The following table contains the maximum gap near the Fermi level, change in volume per atom and distance to the site's neighbours of 10 lead-doped crystals that contain oxygen. These values were obtained by calculation with PBEsol, run in the unnamed plane-wave code.

| crystal | crystal structure | defect | max. gap near the Fermi level (eV) | change in volume (%) | mean distance to neighbours (Å) |
|---|---|---|---|---|---|
| AlGaIn2O6 | P-6m2 | Pb-doped, cell of 40 atoms | 1.00 | 1.6 | 2.301 |
| ZrO2 | P2_1/c | Pb-doped, cell of 24 atoms | 2.30 | 1.8 | 2.220 |
| Sr4SnO6 | R-3c | Pb-doped, cell of 44 atoms | 2.62 | 0.9 | 2.200 |
| LaAlO3 | R-3c | Pb-doped, cell of 40 atoms | 3.85 | 0.2 | 2.697 |
| AlPO4 | I-4 | Pb-doped, −1% biaxial strain in the (001) plane, cell of 48 atoms | 4.00 | 1.4 | 2.213 |
| Ca2SnO4 | Pbam | Pb-doped, cell of 28 atoms | 2.34 | 1.4 | 2.202 |
| BaCaTi2O6 | Amm2 | Pb-doped, cell of 40 atoms | 2.22 | -0.4 | 2.819 |
| Ba3In2O5F2 | I4/mmm | Pb-doped, cell of 24 atoms | 0.24 | 3.8 | 2.202 |
| Zn2GaNO2 | Cmc2_1 | Pb-doped, cell of 36 atoms | 0.48 | 3.2 | 2.196 |
| Cs2CuAuO2 | C2/m | Pb-doped, cell of 36 atoms | 0.50 | 1.8 | 2.246 |

On the whole, where the maximum gap near the Fermi level was larger, the change in volume per atom was smaller. One exception was Pb-doped AlPO4, whose maximum gap near the Fermi level of 4.00 eV was larger than the 2.22 eV of Pb-doped BaCaTi2O6, while its change in volume per atom, 1.4 %, was larger than that of Pb-doped BaCaTi2O6, -0.4 %.